Films with (010) faces, computed band gap and ionisation energy

For 9 films with (010) faces, band gap and ionisation energy were computed. The method was PBEsol+D3, and the program was GPAW. The table shows the results. Before these calculations, the structures had been relaxed with PBE.

```
crystal           crystal structure    film  band gap (eV)  ionisation energy (eV)
SnSiO4(010)                    Cmmm  13.0 Å          1.378                   7.335
CaMgC4(010)                      Cm   3.7 Å          3.154                   6.745
Zn3CdHg2Se6(010)                 Cm  19.0 Å          0.590                   5.494
AlGa3As2P2(010)                  Cm   9.9 Å          0.885                   5.170
LiBC5(010)                     Amm2  11.5 Å          0.280                   5.061
GaIn2AsP2(010)                 Imm2   8.3 Å          0.919                   5.054
Ga2Te3(010)                      Cc  12.9 Å          0.580                   4.960
GaIn4As5(010)                  Imm2  10.8 Å          0.600                   4.825
Sb4Te3Se3(010)                 C2/m   4.1 Å          1.500                   4.793
```

Sorting by band gap gives no clear order in the ionisation energy. CaMgC4(010) has the largest band gap in the table, 3.154 eV. The smallest band gap belongs to LiBC5(010), with 0.280 eV.